The values of minimum direct gaps shown here for 10 crystals that contain bismuth were obtained from calculations with G0W0@PBEsol, run in VASP 6.6.1. The geometries of the crystals come from an earlier relaxation with PBE+D3(BJ). The mean atomic mass in the table comes from the formula of each crystal rather than from the calculations.

\begin{tabular}{lrr}
\hline
crystal & mean atomic mass (u) & minimum direct gap (eV) \\
\hline
BiF5 (I4/m) & 50.66 & 4.919 \\
BiTeCl (P6\_3mc) & 124.01 & 1.727 \\
YBiTeO2 (I4mm) & 91.50 & 2.151 \\
BiSbS3 (R3m) & 85.38 & 0.643 \\
BiAsTeSe2 (R3m) & 113.89 & 0.646 \\
ScBiTeSe2 (R3m) & 107.90 & 1.905 \\
BiIO (P4/nmm) & 117.29 & 2.700 \\
Bi2Te3 (R-3m) & 160.15 & 0.452 \\
Bi2Se3 (R-3m) & 130.97 & 0.407 \\
Bi2Te2Se (R3m) & 150.43 & 0.606 \\
\hline
\end{tabular}

As a rule, though not without exceptions, the mean atomic mass is lower for crystals whose minimum direct gap is larger. The comparison of BiIO with BiSbS3 runs against the tendency: the minimum direct gap of BiIO is larger (2.700 eV against 0.643 eV), whereas its mean atomic mass is higher (117.29 u against 85.38 u). Among these crystals, BiF5 has the largest minimum direct gap, 4.919 eV, and Bi2Se3 has the smallest, 0.407 eV.